**Density of states near the Fermi level, formation energy and density of crystals that contain nickel**

For this exercise we computed the density of states near the Fermi level, formation energy and density of 8 crystals that contain nickel with WC, using SIESTA 5.4.2, and collected the results in the following table. The column with the mean atomic mass is derived from the formula and does not come from the calculations.

```
crystal     structure  DOS within 0.2 eV of the Fermi level (states/eV per atom)  formation energy (eV/atom)  density (g/cm³)  mean atomic mass (u)
NiPdSi4          R-3m                                                       0.34                       −0.30              5.2                 46.24
InNi2CuSb        P3m1                                                       0.37                       −0.05              8.8                 83.50
Al3FeNi3Cu       P4mm                                                       0.51                       −0.42              6.8                 47.05
TiCoNi2Si4         Pm                                                       0.57                       −0.45              5.5                 42.07
Al3GaFeNi3       P4mm                                                       0.58                       −0.50              6.7                 47.82
MgNiCu           P3m1                                                       0.61                        0.16              6.3                 48.85
Al2CoNi          P2_1                                                       0.78                       −0.52              5.9                 42.90
NiRu2Mo          P2/m                                                       1.19                        0.21             11.0                 89.20
```

As for the density, the two ends of the range are marked by NiRu2Mo with 11.0 g/cm³ and by NiPdSi4 with 5.2 g/cm³. On the whole, the mean atomic mass rises along with the density: where the density is higher, the mean atomic mass is usually higher too. You can see an exception in Al3FeNi3Cu and MgNiCu: Al3FeNi3Cu has the higher density of the two, 6.8 g/cm³ compared with 6.3 g/cm³, and still its mean atomic mass (47.05 u) is lower than that of MgNiCu (48.85 u). The lower density of MgNiCu comes from how much room its atoms occupy, not from their mass: they are in fact heavier than those of Al3FeNi3Cu, but the volume per atom of 12.9 Å³ exceeds the 11.5 Å³ of Al3FeNi3Cu by enough to reverse the order.